Crystals that contain gallium: computed effective hole mass and band gap

Calculations with PBE+D3(BJ) in VASP 6.6.1 were carried out for 13 crystals that contain gallium, and the resulting effective hole mass and band gap are collected in the table. The structures used were not relaxed with the present method but had been relaxed earlier with PBEsol. Unlike the other columns, the mean atomic mass is taken from the formula rather than from the calculations.

```
crystal             hole mass (mₑ)  band gap (eV)  mean atomic mass (u)
AlGa4SbAs4 (I-4m2)            0.09          0.421                    73
AlGaInAs3 (Imm2)              0.10          0.510                    73
Al2Ga3InAs6 (P31m)            0.13          0.481                    69
AlGa2As3 (P-4m2)              0.13          0.822                    65
Al2GaSb2As (Imm2)             0.13          0.570                    74
Al2GaSb2As (Cm)               0.14          0.359                    74
AlGa4As4P (I-4m2)             0.14          0.985                    64
GaBSbAs (R3m)                 0.15          0.621                    69
Al2GaAsP2 (Cm)                0.26          1.397                    43
Al2GaInN4 (P-42m)             0.49          1.935                    37
Al6GaBN8 (F-43m)              0.65          3.221                    22
Li3AlGa2SO5 (P1)              1.07          3.186                    25
La4AlGa3O12 (R-3)             1.73          4.240                    49
```

A larger band gap mostly goes together with a larger effective hole mass in this table. A counterexample is given by AlGaInAs3 and Al2GaSb2As (Cm). Although AlGaInAs3 has the larger band gap (0.510 eV against 0.359 eV), a smaller effective hole mass is obtained for it (0.10 mₑ against 0.14 mₑ).